This table holds calculated change in volume per atom and distance to the site's neighbours for 7 point defects in crystals that contain cadmium. The method is PBE+D3(BJ), the program SIESTA 5.4.2.

```
crystal,crystal structure,defect,change in volume (%),mean distance to neighbours (Å)
Zn2Cd2TeS3,P3m1,25% In,5.88,2.6719
ZnCd3O4,P-43m,"In-doped, cell of 32 atoms",2.27,2.1165
Cd4Te3Se,R3m,6.25% In,1.43,2.8415
Zn3CdO4,R3m,"Li-doped, cell of 32 atoms",-0.94,1.9957
CdPbTe2,R3m,"Zn-doped, cell of 28 atoms",-1.34,2.6967
Cd3Hg4Te7,R3m,4.76% P,-1.77,2.4969
Zn2CdTe3,P3m1,16.7% As,-4.42,2.5496
```

At 2.8415 Å, the distance to the site's neighbours of Cd4Te3Se with 6.25% In is the largest in the table. At 1.9957 Å, that of Li-doped Zn3CdO4 is the smallest. Sorting by change in volume per atom leaves the distance to the site's neighbours without any clear pattern. The 4 crystals that contain zinc have a mean distance to the site's neighbours of 2.3334 Å, the others one of 2.6784 Å.